### Calculated density of states near the Fermi level and Fermi velocity for crystals of space group P3m1

For 9 crystals of space group P3m1, the density of states near the Fermi level and Fermi velocity were calculated with r2SCAN+rVV10 using VASP 6.6.1. The results are collected in the following table. The geometries were not optimized with the present method. They had been relaxed with PBEsol in advance. The column for mean atomic mass requires no calculation, since it is determined by the chemical formula.

\begin{tabular}{lrrr}
\hline
crystal & mean atomic mass (u) & DOS within 0.2 eV of the Fermi level (states/eV per atom) & mean Fermi velocity (×10⁵ m/s) \\
\hline
Mn2AsCl & 55 & 0.567 & 1.930 \\
GaCuSeS & 61 & 0.185 & 2.349 \\
TiWC & 81 & 0.238 & 2.364 \\
TiGeSnC & 63 & 0.635 & 2.887 \\
NbMoN2 & 54 & 0.570 & 3.318 \\
MgSiBi2 & 118 & 0.404 & 3.454 \\
WMoN2 & 77 & 0.616 & 3.854 \\
CoIrMo2 & 111 & 0.796 & 4.076 \\
CdSiBi2 & 140 & 0.423 & 4.295 \\
\hline
\end{tabular}

Of all crystals listed, CdSiBi2 shows the highest Fermi velocity (4.295 ×10⁵ m/s). At the other end of the range stands Mn2AsCl, with 1.930 ×10⁵ m/s. Ordering the crystals by mean atomic mass shows that the Fermi velocity mostly follows. Those with a higher mean atomic mass usually have a higher Fermi velocity.

The trend does not hold for all pairs. The mean atomic mass of GaCuSeS is higher than that of NbMoN2 (61 u against 54 u), but its Fermi velocity is lower (2.349 ×10⁵ m/s against 3.318 ×10⁵ m/s). The 3 crystals that contain molybdenum have a mean Fermi velocity of 3.749 ×10⁵ m/s, compared with 2.880 ×10⁵ m/s for the remaining ones.